None of the numbers below were measured. The densities of states near the Fermi level of these 9 crystals of three elements were calculated with r2SCAN+rVV10 in VASP. Before these calculations, the structures had been relaxed with PBE+D3(BJ). The mean atomic mass is simply worked out from the formula, not calculated like the other properties.

```
crystal          mean atomic mass (u)  DOS within 0.2 eV of the Fermi level (states/eV per atom)
ZrHfCl6 (P312)                     60                                                       0.83
VBiSe4 (Cm)                        96                                                       0.49
NbSnSe4 (P-3m1)                    88                                                       0.37
NbBiC2 (P3m1)                      81                                                       0.41
HfNbSe4 (P2/m)                     98                                                       0.39
GaSbBr (P-3m1)                     90                                                       0.40
HfSnSe4 (P2/m)                    102                                                       0.16
Nb2Se3S (P3m1)                     76                                                       0.87
In4Te3S3 (R3m)                     94                                                       0.27
```

The mean atomic mass generally moves against the density of states near the Fermi level. Crystals with a higher density of states near the Fermi level mostly show a lower mean atomic mass, even if not all of them do. Compare VBiSe4 with NbSnSe4. VBiSe4 has a higher density of states near the Fermi level, 0.49 states/eV per atom against 0.37 states/eV per atom, and still its mean atomic mass, at 96 u, is higher than that of NbSnSe4, at 88 u.

The same thing happens with HfNbSe4 and In4Te3S3. With 0.39 states/eV per atom, HfNbSe4 has the higher density of states near the Fermi level of the two (In4Te3S3 has 0.27 states/eV per atom), and still its mean atomic mass is higher, at 98 u against 94 u for In4Te3S3. Nb2Se3S has the highest density of states near the Fermi level in the table, at 0.87 states/eV per atom, and HfSnSe4 the lowest, at 0.16 states/eV per atom.